This table lists 10 crystals of three elements together with their maximum atomic spin moment and band gap, each computed with PBEsol as implemented in CP2K. The calculations employ structures relaxed in advance with HSE06.

| crystal | structure | max. spin moment of an atom (μB) | band gap (eV) |
|---|---|---|---|
| SrMnF6 | Fm-3m | 2.861 | 2.70 |
| BaMnF6 | Fm-3m | 2.892 | 2.70 |
| CaMnF6 | Fm-3m | 2.843 | 2.60 |
| MgMnF6 | Fm-3m | 2.821 | 2.10 |
| MnZnF6 | Fm-3m | 2.894 | 1.57 |
| Lu2NiO4 | I4/mmm | 1.222 | 0.40 |
| Y2NiO4 | I4/mmm | 1.225 | 0.35 |
| La2NiO4 | I4/mmm | 1.259 | 0.30 |
| La2NiS4 | I4/mmm | 0.606 | 0.00 |
| La2NiSe4 | I4/mmm | 0.514 | 0.00 |

A larger band gap is, for the most part, accompanied by a larger maximum atomic spin moment. One exception is SrMnF6 relative to MnZnF6. The band gap is 2.70 eV for SrMnF6 and 1.57 eV for MnZnF6, but the maximum atomic spin moment of SrMnF6, 2.861 μB, is smaller than the 2.894 μB of MnZnF6. A mean band gap of 2.33 eV is obtained for the 5 crystals that contain fluorine, as opposed to 0.21 eV for the rest of the set.

Band gaps from PBEsol are usually underestimated in comparison with measurement.